Calculated maximum gap near the Fermi level and change in volume per atom of strontium-doped crystals

Each row gives the calculated maximum gap near the Fermi level and change in volume per atom of one of 9 strontium-doped crystals (PBEsol, the unnamed code).

| crystal | crystal structure | defect | max. gap near the Fermi level (eV) | change in volume (%) |
|---|---|---|---|---|
| Y2ScGaN4 | R3m | Sr-doped, cell of 32 atoms | 0.59 | 1.374 |
| BaCaTi2O6 | Amm2 | Sr-doped, cell of 40 atoms | 2.15 | -2.197 |
| K3TaO8 | I-42m | Sr-doped, cell of 24 atoms | 1.73 | -1.266 |
| LiLa2FeO6 | R-3 | Sr-doped, cell of 40 atoms | 0.58 | -0.048 |
| CdS | zinc blende | Sr-doped, cell of 32 atoms | 1.13 | 2.295 |
| CdTe | zinc blende | Sr-doped, cell of 32 atoms | 0.74 | 2.484 |
| ScPdSb | half-Heusler | Sr-doped, cell of 24 atoms | 0.36 | 2.957 |
| KNbO3 | Amm2 | Sr-doped, cell of 30 atoms | 1.71 | -1.050 |
| Ba2ZrTiO6 | Amm2 | Sr-doped, cell of 40 atoms | 2.78 | -0.573 |

Where the change in volume per atom is larger, the maximum gap near the Fermi level tends to be smaller. The trend fails for Sr-doped CdS against Sr-doped LiLa2FeO6. With the larger change in volume per atom (2.295 % against -0.048 %), Sr-doped CdS has the larger maximum gap near the Fermi level (1.13 eV against 0.58 eV). The maximum gap near the Fermi level is largest for Sr-doped Ba2ZrTiO6, at 2.78 eV, and smallest for Sr-doped ScPdSb, at 0.36 eV.